We calculate the lattice parameter b, Poisson's ratio and lattice parameter c of 8 crystals of space group Pm that contain nitrogen. We use PET-OMAD-S+D3(BJ) and run the calculations in UPET 0.3.1. The table below shows the results.

```
crystal	b (Å)	Poisson's ratio	c (Å)
Hf5GeN8	3.448	0.3511	8.464
ScAl3In4N8	3.332	0.3332	10.879
SiGePbN4	3.146	0.3241	8.064
Ge5SnN8	3.122	0.2985	8.138
Si2Ge3SnN8	3.063	0.3037	7.996
Si3Ge2SnN8	3.036	0.2899	7.897
Si5PbN8	2.988	0.2717	7.800
ScAl3B4N8	2.818	0.3005	8.951
```

The Poisson's ratio of Hf5GeN8 is 0.3511. This is the highest value here. The lowest value belongs to Si5PbN8, at 0.2717. As a rule, a higher Poisson's ratio comes with a larger lattice parameter b. The rule is a tendency, not a law. An exception is ScAl3B4N8 against Si3Ge2SnN8: ScAl3B4N8 has the higher Poisson's ratio of the two (0.3005 against 0.2899), yet its lattice parameter b of 2.818 Å is smaller than that of Si3Ge2SnN8 (3.036 Å). The 4 crystals that contain silicon have a mean Poisson's ratio of 0.2974. The others have a mean of 0.3208.